**Crystals of space group Pm: effective hole mass, effective electron mass and formation energy**

Using rev-vdW-DF2 as implemented in VASP, the effective hole mass, effective electron mass and formation energy of 13 crystals of space group Pm were calculated. The results are shown below.

| crystal | hole mass (mₑ) | electron mass (mₑ) | formation energy (eV/atom) |
|---|---|---|---|
| SiAs2TeO8 | 0.757 | 0.852 | −1.478 |
| W3MoTe3SeS4 | 1.243 | 0.541 | −0.580 |
| W2Mo2Te6SeS | 2.636 | 0.536 | −0.298 |
| Ge8Te4Se3S | 0.274 | 0.230 | −0.150 |
| Sc3SbTe4Se2 | 0.684 | 0.636 | −1.080 |
| Sn2Pb2Te3Se | 0.210 | 0.188 | −0.344 |
| Sb3As5Se12 | 0.432 | 0.318 | −0.152 |
| Zn5Sn3TeSe7 | 0.769 | 0.377 | −0.401 |
| Sn4Te2SeS | 0.178 | 0.215 | −0.386 |
| Mo4Te4SeS3 | 1.630 | 0.592 | −0.569 |
| Ge2Sn6Te2Se5S | 0.321 | 0.224 | −0.359 |
| ZnSnO2 | 0.886 | 0.424 | −1.303 |
| Ga4In4Se7S | 0.132 | 0.078 | −0.524 |

As a rule, though with some exceptions, the crystals with the larger effective electron masses also have the larger effective hole masses. SiAs2TeO8 goes against this trend. Its effective electron mass is larger than that of W2Mo2Te6SeS, 0.852 mₑ against 0.536 mₑ. Yet its effective hole mass is smaller, 0.757 mₑ against 2.636 mₑ. Likewise, Sc3SbTe4Se2 has a larger effective electron mass than ZnSnO2 (0.636 mₑ and 0.424 mₑ), and yet the effective hole mass of Sc3SbTe4Se2, 0.684 mₑ, is smaller than that of ZnSnO2, 0.886 mₑ. Of all entries, Ga4In4Se7S has the smallest effective hole mass at 0.132 mₑ, and W2Mo2Te6SeS the largest at 2.636 mₑ.